**Calculated values of maximum shift of a host atom, defect formation energy and maximum gap near the Fermi level for point defects in crystals that contain carbon**

The following table reports calculated maximum shift of a host atom, defect formation energy and maximum gap near the Fermi level for 8 point defects in crystals that contain carbon, obtained with r2SCAN in the unnamed code.

```
crystal  crystal structure                                      defect  max. shift of a host atom (Å)  defect formation energy (eV)  max. gap near the Fermi level (eV)
Si2SnC3                 Cm  Si vacancy (site 1 of 4), cell of 23 atoms                          0.861                          6.79                                1.32
SiC               wurtzite            H interstitial, cell of 49 atoms                          0.043                          3.22                                2.27
Y2CS                  R-3m                 S vacancy, cell of 27 atoms                          0.030                          4.98                                0.45
C                 P6_3/mmc            H interstitial, cell of 73 atoms                          0.340                          5.23                                1.71
GeSiC2                P3m1            H interstitial, cell of 37 atoms                          0.417                          3.27                                1.77
Y2CN2O2           P6_3/mmc            O interstitial, cell of 43 atoms                          0.964                          0.75                                3.45
HfSiC2                 R3m            F interstitial, cell of 29 atoms                          0.097                         -1.37                                1.62
K2CO3                 C2/c           Cu interstitial, cell of 37 atoms                          1.447                          4.15                                1.48
```

Values of the maximum shift of a host atom span the interval between 0.030 Å, found for the S vacancy in Y2CS, and 1.447 Å, found for the Cu interstitial in K2CO3. The maximum shift of a host atom does not follow the maximum gap near the Fermi level in any clear way across the table.

The defects are neutral, and their energies refer to atoms exchanged with the pure elements.